Sheets that contain selenium: effective electron mass and mean nearest-neighbour distance

Calculated values (GFN1-xTB, tblite 0.8.0) of the effective electron mass and mean nearest-neighbour distance are listed for 6 sheets that contain selenium.

```
crystal	electron mass (mₑ)	mean nearest-neighbour distance (Å)
Zr2SeS3	1.57	2.56
Mo2SeS3	0.55	2.47
MoSeS	0.56	2.50
ZrSe2	0.89	2.67
W3MoSe8	0.58	2.53
Mo4TeSeS6	0.60	2.48
```

The largest mean nearest-neighbour distance belongs to ZrSe2, at 2.67 Å. The smallest belongs to Mo2SeS3, at 2.47 Å. Crystals with a larger effective electron mass mostly have a larger mean nearest-neighbour distance as well. Zr2SeS3 and ZrSe2 go against this. Zr2SeS3 has the larger effective electron mass (1.57 mₑ against 0.89 mₑ), yet its mean nearest-neighbour distance is smaller: 2.56 Å against 2.67 Å.